The table below lists the density, formation energy and mean nearest-neighbour distance of 19 crystals that contain oxygen, as I calculated them with MACE-MPA-0 in MACE. I did not calculate the mean atomic mass. It follows directly from the formula of each crystal.

```
crystal,structure,mean atomic mass (u),density (g/cm³),formation energy (eV/atom),mean nearest-neighbour distance (Å)
Ta3O2,Aem2,115.0,13.64,-1.51,2.177
HfPbO3,R3m,86.7,9.82,-2.74,2.131
Gd2Bi4IClO8,I4/mmm,90.0,8.10,-2.12,2.445
Hf2SiSnO8,Imm2,52.6,7.61,-2.91,1.924
HfCd4SiO8,P2/m,56.0,7.46,-1.98,2.057
NdGaO3,cubic perovskite,52.4,7.43,-2.68,2.102
HfNbO4,Cmmm,55.9,7.39,-3.10,2.086
LaLuAl2O6,Imm2,46.4,7.21,-3.45,1.990
La5YTa2O14,C2/m,62.2,6.90,-3.54,2.165
ScTlCu2O4,P-6m2,55.1,6.33,-1.60,1.937
Na2Li2Ta3NbO12,R3,44.4,6.26,-2.77,1.992
Sc2TaN3O,Immm,47.0,6.10,-1.55,1.948
TaNbAg2O6,C2,58.6,5.78,-2.05,2.014
BaPd4O8,R-3m,53.2,5.44,-0.93,2.131
SrSc2ZrO6,P4/mmm,36.5,4.65,-3.00,2.148
LiNbO3,C2/m,29.6,3.88,-2.59,2.001
CsKSnH6O6,R3,26.2,3.46,-1.48,1.314
Mg2TiO4,P-3m1,22.9,3.25,-2.94,1.907
SiO2,P6_3/mmc,20.0,1.92,-2.97,1.615
```

- In this table the largest mean nearest-neighbour distance belongs to Gd2Bi4IClO8, with 2.445 Å, and the smallest mean nearest-neighbour distance to CsKSnH6O6, with 1.314 Å.
- In most pairs of crystals, the one with the higher mean atomic mass also has the larger mean nearest-neighbour distance.
- One deviation concerns ScTlCu2O4 and SrSc2ZrO6: with 55.1 u against 36.5 u, ScTlCu2O4 has the higher mean atomic mass, yet its mean nearest-neighbour distance, 1.937 Å, is smaller than the 2.148 Å of SrSc2ZrO6.